Table of elastic constant C11, longitudinal speed of sound, Poisson's ratio and elastic constant C44 for crystals that contain selenium

The table below lists elastic constant C11, longitudinal speed of sound, Poisson's ratio and elastic constant C44 for 12 crystals that contain selenium. All values were calculated at the MACE-MPA-0 level with MACE.

| crystal | C11 (GPa) | longitudinal speed of sound (km/s) | Poisson's ratio | C44 (GPa) |
|---|---|---|---|---|
| AlPSe4 (I-4) | 33.22 | 3.0 | 0.250 | 15.7 |
| SnPb6Se7 (I4/mmm) | 71.34 | 3.1 | 0.290 | 13.4 |
| Ag4TeSe5 (I4/m) | 70.85 | 3.2 | 0.342 | 13.1 |
| Sn5Te4Se (I4/mmm) | 64.35 | 3.2 | 0.278 | 10.8 |
| Cu4Te2SeS (P3m1) | 66.83 | 3.5 | 0.400 | 12.6 |
| Ba4Se3O (Pm-3m) | 86.50 | 3.9 | 0.250 | 20.3 |
| Ni4Te3Se (P-6m2) | 144.57 | 4.1 | 0.379 | 19.9 |
| Ca4Te3Se (Pm-3m) | 83.56 | 4.2 | 0.217 | 22.7 |
| NiSnSe (P2_13) | 140.65 | 4.3 | 0.314 | 37.3 |
| Mg2Cd2SeS3 (P3m1) | 72.20 | 4.4 | 0.355 | 14.5 |
| Ga2SiSe (I-42d) | 77.69 | 4.4 | 0.312 | 28.3 |
| Mg6TeSeO12 (R-3) | 235.81 | 7.4 | 0.271 | 74.6 |

At the upper end of the elastic constant C44 range is Mg6TeSeO12 with 74.6 GPa. At the lower end is Sn5Te4Se with 10.8 GPa. There is a tendency for the elastic constant C44 to be higher in crystals whose elastic constant C11 is higher, with some exceptions. The tendency does not hold for Ag4TeSe5 compared with AlPSe4. With a higher elastic constant C11 (70.85 GPa, against 33.22 GPa for AlPSe4), Ag4TeSe5 has a lower elastic constant C44, 13.1 GPa against 15.7 GPa. One more exception is given by Ni4Te3Se and Ga2SiSe. Although the elastic constant C11 of Ni4Te3Se is higher (144.57 GPa compared with 77.69 GPa), the elastic constant C44 of Ni4Te3Se is lower (19.9 GPa compared with 28.3 GPa).

It is not shown here that all of these crystals are obtainable. Several may exist only on paper.